Listed below are 8 crystals of space group R3m that contain tin with their elastic constant C13, elastic constant C12, density and elastic constant C44. All values were computed with GFN1-xTB using tblite.

```
crystal    C13 (GPa)  C12 (GPa)  density (g/cm³)  C44 (GPa)
Ge4Sn5C           54         58              6.0      17.40
Si7GeSn2          50         47              3.5      25.05
Si5Sn3            46         44              4.0      22.36
SiGe6Sn3          45         52              5.2      23.78
Si3Sn5            45         50              4.8      17.18
GeSn9             44         46              5.7      16.84
Si2Ge2Sn          44         52              4.3      23.96
Si3Ge2Sn3         42         49              4.6      21.76
```

Of the crystals listed, Ge4Sn5C has the highest elastic constant C13 (54 GPa) and Si3Ge2Sn3 the lowest (42 GPa). No trend linking elastic constant C13 to elastic constant C44 is evident in the data.